**Table of minimum optical phonon frequency, volume per atom, maximum zone-centre phonon frequency without LO shift and formation energy for crystals of space group I-4**

These are my MACE-MPA-0 results from MACE for 7 crystals of space group I-4, listing the minimum optical phonon frequency, volume per atom, maximum zone-centre phonon frequency without LO shift and formation energy of each.

```
crystal     min. optical phonon at Γ (cm⁻¹)  volume per atom (Å³)  max. phonon at Γ, no LO shift (cm⁻¹)  formation energy (eV/atom)
TlGe2SbN4                            −56.31                  15.0                                 661.1                        0.34
Tl2CuAgS4                             46.92                  24.6                                 264.0                       −0.19
WSnS4                                −32.40                  31.8                                 443.7                       −0.34
HfSi5N8                               45.49                  10.7                                 916.5                       −1.03
SrCaHfTaO6                          −107.31                  13.3                                 701.6                       −3.24
LiLaZrHfO6                          −227.30                  13.5                                 781.9                       −3.32
LaHf2TaO8                             52.32                  12.6                                 784.4                       −3.47
```

As a rough trend, the entries with a higher maximum zone-centre phonon frequency without LO shift have a lower formation energy. I'd point to HfSi5N8 and LiLaZrHfO6 as one exception. The maximum zone-centre phonon frequency without LO shift is 916.5 cm⁻¹ for HfSi5N8 and 781.9 cm⁻¹ for LiLaZrHfO6, while the formation energy is −1.03 eV/atom for HfSi5N8 and −3.32 eV/atom for LiLaZrHfO6, so the formation energy of HfSi5N8 is higher despite its higher maximum zone-centre phonon frequency without LO shift. TlGe2SbN4 has the highest formation energy in the table at 0.34 eV/atom, and LaHf2TaO8 has the lowest formation energy at −3.47 eV/atom. Taking only the 3 crystals that contain oxygen, the average formation energy is −3.34 eV/atom. The remaining crystals average −0.30 eV/atom. Some frequencies in the table are negative. This is the usual way of writing imaginary frequencies, and their presence means the structure is not stable as given.